Calculated density and volume per atom of crystals that contain silver

We ran LDA calculations in VASP for 13 crystals that contain silver. The table gives the resulting density and volume per atom for each of them.

```
crystal	density (g/cm³)	volume per atom (Å³)
AgPt3 (Fm-3m)	19.00	15.14
TiAgHg2 (P4/mmm)	12.79	18.07
ZnAg (CsCl type)	9.85	14.61
LiAg3 (Cu3Au type)	9.02	15.21
ScAg3 (Fm-3m)	8.98	17.03
LaAgSb2 (P4/nmm)	8.16	24.93
AgPdO2 (Pmmm)	7.91	12.92
TlAgS2 (P-4m2)	6.49	24.07
AgCl (rock salt)	6.20	19.19
AgI (zinc blende)	6.10	31.97
LaAgS2 (P4/mmm)	5.83	22.15
Sr3Ag (Cu3Au type)	4.25	36.19
Cs2AgSbCl6 (Fm-3m)	4.20	28.03
```

The largest volume per atom belongs to Sr3Ag and the smallest volume per atom to AgPdO2, with 36.19 Å³ and 12.92 Å³ respectively. There is a general tendency for a higher density to come with a smaller volume per atom, with some exceptions. Compare TiAgHg2 with AgPdO2: the density is higher for TiAgHg2 (12.79 g/cm³ against 7.91 g/cm³), while the volume per atom is larger (18.07 Å³ against 12.92 Å³). For TiAgHg2 the volume per atom is larger than for AgPdO2, yet the density is higher. Heavier atoms explain this: 139 u on average for TiAgHg2 against 62 u for AgPdO2. LaAgSb2 and AgCl break the pattern as well: LaAgSb2 has the higher density (8.16 g/cm³ against 6.20 g/cm³), yet its volume per atom is larger than that of AgCl (24.93 Å³ against 19.19 Å³). LaAgSb2 beats AgCl in density because its atoms weigh more on average, 123 u compared with 72 u. That is enough to make up for its larger volume per atom. Close in density (6.20 g/cm³ and 6.10 g/cm³), AgCl and AgI still end up well apart in volume per atom (19.19 Å³ and 31.97 Å³).